Here are defect formation energy and outward shift of the neighbours for 10 point defects in crystals that contain bromine. All values come from PBE+D3(BJ) calculations run in VASP.

```
crystal,crystal structure,defect,defect formation energy (eV),mean outward shift of neighbours (Å)
BiSBr,Pnma,"Br-on-S antisite, cell of 24 atoms",0.57,0.205
SbSBr,Pnma,"Br vacancy, cell of 23 atoms",2.49,-0.130
BeBr2,Ibam,"Br vacancy, cell of 29 atoms",2.15,0.010
TiBrN,Pmmn,"Br vacancy, cell of 23 atoms",2.46,0.152
NiIBr,R3m,"Ni vacancy, cell of 23 atoms",0.83,0.051
ZrBr3,P6_3/mcm,"Br vacancy, cell of 23 atoms",1.78,0.105
Sb4S4I3Br,Pm,"S vacancy (site 3 of 4), cell of 23 atoms",1.64,-0.147
TiPBr,P3m1,"Ti vacancy, cell of 26 atoms",3.72,0.343
YCBr,C2/m,"Br-on-C antisite, cell of 24 atoms",2.61,0.180
NbPBr,P-6m2,"P-on-Nb antisite (next to 6 P), −0.75% biaxial strain in the (0001) plane, cell of 24 atoms",1.98,0.514
```

Knowing the defect formation energy here doesn't tell you much about the outward shift of the neighbours. Of all crystals in the table, the Ti vacancy in TiPBr has the highest defect formation energy (3.72 eV) and the Br-on-S antisite in BiSBr the lowest defect formation energy (0.57 eV). A close match in defect formation energy doesn't mean a close outward shift of the neighbours. Compare the Br vacancy in SbSBr (2.49 eV, -0.130 Å) with the Br vacancy in TiBrN (2.46 eV, 0.152 Å).

The defects are neutral, and their energies are for atoms exchanged with the pure elements.